Calculated values of density, formation energy and lattice parameter a are given below for 6 crystals with the zinc-blende structure that contain oxygen. All calculations were performed with WC in SIESTA 5.4.2.

| crystal | density (g/cm³) | formation energy (eV/atom) | a (Å) |
|---|---|---|---|
| ZnO | 5.7 | -1.553 | 4.556 |
| MgO | 2.7 | -2.672 | 4.606 |
| CdO | 6.5 | -1.063 | 5.072 |
| HgO | 10.3 | -0.358 | 5.182 |
| RbO | 2.8 | -0.456 | 6.204 |
| BeO | 3.0 | -2.811 | 3.813 |

Crystals with a higher formation energy mostly have a larger lattice parameter a as well. Not all crystals follow this pattern. For ZnO, the formation energy is -1.553 eV/atom and thus higher than the -2.672 eV/atom of MgO, while the lattice parameter a of ZnO (4.556 Å) is smaller than that of MgO (4.606 Å). At the top of the range in lattice parameter a stands RbO with 6.204 Å. At the bottom stands BeO with 3.813 Å.